### Work function and density of states near the Fermi level of films with (10-10) faces

This table covers 13 films with (10-10) faces. Its columns give the work function and density of states near the Fermi level. The numbers come from PBE calculations run in VASP 6.6.1. The structures used here were not relaxed with the same method. They were relaxed beforehand with PBEsol.

| crystal | crystal structure | film | work function (eV) | DOS within 0.2 eV of the Fermi level (states/eV per atom) |
|---|---|---|---|---|
| VP(10-10) | NiAs type | 10.7 Å | 4.743 | 0.89 |
| ZrHf2C3(10-10) | P-3m1 | 11.3 Å | 3.802 | 0.49 |
| CdNiSn2(10-10) | – | 7 Å, Sn at the surface | 4.118 | 0.58 |
| LiC6(10-10) | P6/mmm | 3.7 Å | 6.216 | 0.18 |
| Hf(10-10) | hcp | 13.7 Å | 3.914 | 1.17 |
| Ti2O(10-10) | CdI2 type | 15.3 Å | 3.633 | 0.93 |
| Ta2C(10-10) | – | 8 Å, Ta at the surface | 3.715 | 0.82 |
| Zr2NbC2N(10-10) | P-3m1 | 11.2 Å | 3.630 | 0.38 |
| NbC(10-10) | NiAs type | 8.0 Å | 3.525 | 0.47 |
| Ru(10-10) | hcp | 14.0 Å | 4.794 | 1.23 |
| ScNbC2(10-10) | R-3m | 5.5 Å | 3.838 | 0.73 |
| MoC(10-10) | – | 8 Å, C at the surface | 4.539 | 0.42 |
| Sr(10-10) | hcp | 10.9 Å | 2.514 | 1.42 |

Let us start with the work function. LiC6(10-10) has the largest work function in the table, at 6.216 eV. Sr(10-10) has the smallest, at 2.514 eV. Sorting the crystals by density of states near the Fermi level does not sort them by work function. No clear link between the two appears here.